The table lists the surface energy and mean nearest-neighbour distance of 11 films that contain platinum, calculated with PBEsol in CP2K 2026.2.

| crystal | crystal structure | film | surface energy (J/m²) | mean nearest-neighbour distance (Å) |
|---|---|---|---|---|
| NiPtSi2(100) | Pmn2_1 | 3.5 Å | 1.96 | 2.265 |
| PtGe2(010) | Pnnm | 6.2 Å | 1.26 | 2.490 |
| Zn2PdPt(010) | Cmcm | 8.1 Å | 1.76 | 2.603 |
| PtSi(001) | Pnma | 11.8 Å | 1.82 | 2.414 |
| TiPtSi2(010) | Pmn2_1 | 5.5 Å | 1.87 | 2.495 |
| NiPtGe2(100) | Pmn2_1 | 3.6 Å | 1.14 | 2.486 |
| PtTeSe(11-20) | P3m1 | 7.8 Å | 1.01 | 2.524 |
| AlPt(110) | CsCl type | 10.8 Å | 1.22 | 2.593 |
| PdPtSi2(010) | P2_1/m | 5.3 Å | 1.71 | 2.390 |
| PtIrGe2(100) | Pmn2_1 | 5.5 Å | 1.76 | 2.471 |
| KPtS6I(11-20) | P312 | 9.2 Å | 0.15 | 2.370 |

The data gave no indication that the surface energy and the mean nearest-neighbour distance were related.